## Point defects in crystals that contain silicon: substitution energy and density of states near the Fermi level

The calculations used r2SCAN in VASP 6.6.1 and cover 14 point defects in crystals that contain silicon. For each, the table gives the substitution energy and density of states near the Fermi level.

```
crystal     crystal structure                      defect  substitution energy (eV)  DOS within 0.4 eV of the Fermi level (states/eV per atom)
TiSi                     Cmmm  Sb-doped, cell of 32 atoms                       1.0                                                       0.58
HfNi2Si2               I4/mmm  As-doped, cell of 45 atoms                       0.6                                                       0.49
Y2AlSi2                  Immm  Zn-doped, cell of 35 atoms                       1.0                                                       0.45
Sc2AlSi2               P4/mbm  Tl-doped, cell of 30 atoms                       1.4                                                       0.36
TiNb2MoSi8               C222  In-doped, cell of 24 atoms                       1.5                                                       0.35
NiSi2                fluorite  Ta-doped, cell of 24 atoms                       3.1                                                       0.34
AlCo2Si2                P-3m1  Ge-doped, cell of 45 atoms                       0.8                                                       0.33
Pt2Si3               P6_3/mmc  As-doped, cell of 40 atoms                       0.6                                                       0.28
CoNiPt2Si4                 Pm  Cu-doped, cell of 32 atoms                       1.4                                                       0.25
Pd2Si                    Pnma  Au-doped, cell of 24 atoms                       1.4                                                       0.17
Si3Ge2C                  P3m1  Sb-doped, cell of 24 atoms                       1.2                                                       0.15
TaSiC2                   P3m1  As-doped, cell of 48 atoms                       1.6                                                       0.14
Si2GeC                   P3m1  Ga-doped, cell of 36 atoms                      -1.4                                                       0.12
Si5C                     P2/m  As-doped, cell of 24 atoms                      -1.3                                                       0.09
```

Across the table, the substitution energy spans from -1.4 eV for Ga-doped Si2GeC up to 3.1 eV for Ta-doped NiSi2. The data give no clear sign that the substitution energy depends on the density of states near the Fermi level. The mean substitution energy is 0.0 eV among the 4 crystals that contain carbon and 1.3 eV among the others. The defects carry no charge. Their energies are referenced to the pure elements, with which atoms are exchanged.